### Computed volume per atom, formation energy and density of states near the Fermi level of selected crystals that contain titanium

The table below lists the volume per atom, formation energy and density of states near the Fermi level of 10 crystals that contain titanium. All values were calculated with PBEsol in VASP 6.6.1.

| crystal | structure | volume per atom (Å³) | formation energy (eV/atom) | DOS within 0.2 eV of the Fermi level (states/eV per atom) |
|---|---|---|---|---|
| Ti4AlSnC2 | P-6m2 | 14.1 | -0.7908 | 0.35 |
| HfTi2NbN4 | P4mm | 10.2 | -1.7592 | 0.40 |
| TiNb2PdSi4 | Pm | 14.8 | -0.5457 | 0.43 |
| Ti4AlBiC2 | P-6m2 | 14.6 | -0.6644 | 0.44 |
| TiAlCoIr | Pmmm | 13.2 | -0.7235 | 0.54 |
| ZrTiVN3 | I4mm | 10.1 | -1.6219 | 0.55 |
| TiZn | WC type | 15.0 | -0.0360 | 0.62 |
| TiNiTe4 | P2/m | 24.1 | -0.3819 | 0.69 |
| Ti3Pd2 | I4/mmm | 15.6 | -0.4111 | 1.18 |
| Ti3Mn | Cu3Au type | 15.2 | 0.0919 | 1.67 |

Crystals with a higher formation energy mostly have a higher density of states near the Fermi level as well, though this is a tendency and not a strict rule. TiNb2PdSi4 and ZrTiVN3 go against this trend. TiNb2PdSi4 has the higher formation energy of the two (-0.5457 eV/atom against -1.6219 eV/atom), yet its density of states near the Fermi level (0.43 states/eV per atom) is lower than that of ZrTiVN3 (0.55 states/eV per atom).

TiZn and Ti3Pd2 do not follow the tendency either. Although the formation energy of TiZn is higher (-0.0360 eV/atom versus -0.4111 eV/atom), TiZn has a density of states near the Fermi level that is lower than that of Ti3Pd2, 0.62 states/eV per atom versus 1.18 states/eV per atom. The density of states near the Fermi level is highest for Ti3Mn (1.67 states/eV per atom) and lowest for Ti4AlSnC2 (0.35 states/eV per atom).